# Volume per atom, formation energy and maximum atomic spin moment across a set of crystals that contain selenium

For 16 crystals that contain selenium, we calculated the volume per atom, formation energy and maximum atomic spin moment with PBE+U, running VASP. Here is what came out. The mean atomic mass is not a calculated result. It follows directly from the formula.

<table>
<tr><th>crystal</th><th>structure</th><th>volume per atom (Å³)</th><th>formation energy (eV/atom)</th><th>mean atomic mass (u)</th><th>max. spin moment of an atom (μB)</th></tr>
<tr><td>Cr2SeO6</td><td>P4_2/mnm</td><td>10.2</td><td>−1.74</td><td>31</td><td>2.9</td></tr>
<tr><td>MnCuSe2O6</td><td>P2_1/c</td><td>12.6</td><td>−1.33</td><td>37</td><td>4.6</td></tr>
<tr><td>MnSeO5</td><td>C2/c</td><td>13.3</td><td>−1.26</td><td>31</td><td>3.5</td></tr>
<tr><td>FeSeO3F</td><td>P2_1/c</td><td>13.5</td><td>−1.71</td><td>34</td><td>4.3</td></tr>
<tr><td>NiAg2Se2O6</td><td>R-3m</td><td>13.7</td><td>−0.98</td><td>48</td><td>1.8</td></tr>
<tr><td>Na2CoSe2O8</td><td>C2/c</td><td>14.2</td><td>−1.51</td><td>30</td><td>2.8</td></tr>
<tr><td>Fe2Se3O9</td><td>P6_3/m</td><td>15.4</td><td>−1.41</td><td>35</td><td>4.3</td></tr>
<tr><td>KMn2Se2O10</td><td>C2/m</td><td>15.4</td><td>−1.51</td><td>31</td><td>3.8</td></tr>
<tr><td>Cr3Ag2Se6O18</td><td>P-1</td><td>15.5</td><td>−1.39</td><td>39</td><td>2.9</td></tr>
<tr><td>Rb2MnSe2O6</td><td>R-3m</td><td>17.4</td><td>−1.76</td><td>44</td><td>4.6</td></tr>
<tr><td>Sr4Fe6SeO16</td><td>Fmm2</td><td>17.5</td><td>−2.11</td><td>38</td><td>4.2</td></tr>
<tr><td>SrGd2Si2Se8</td><td>Cc</td><td>27.3</td><td>−1.53</td><td>84</td><td>6.9</td></tr>
<tr><td>EuHgSe2</td><td>Pmc2_1</td><td>29.1</td><td>−1.32</td><td>128</td><td>6.8</td></tr>
<tr><td>Ba2GdInSe5</td><td>Cmc2_1</td><td>31.0</td><td>−1.90</td><td>105</td><td>6.9</td></tr>
<tr><td>RbGdHgSe3</td><td>Cmcm</td><td>31.7</td><td>−1.44</td><td>113</td><td>6.9</td></tr>
<tr><td>CsGdMnSe3</td><td>Cmcm</td><td>32.2</td><td>−1.58</td><td>97</td><td>6.9</td></tr>
</table>

For the 11 crystals that contain oxygen, the maximum atomic spin moment comes to 3.6 μB on average, against 6.9 μB for the remaining ones. On the whole, the volume per atom follows the maximum atomic spin moment upward, although some crystals may not fit the trend. Compare MnCuSe2O6 with Cr3Ag2Se6O18. The maximum atomic spin moment is larger for MnCuSe2O6 (4.6 μB against 2.9 μB), but the volume per atom of MnCuSe2O6 is smaller (12.6 Å³ against 15.5 Å³).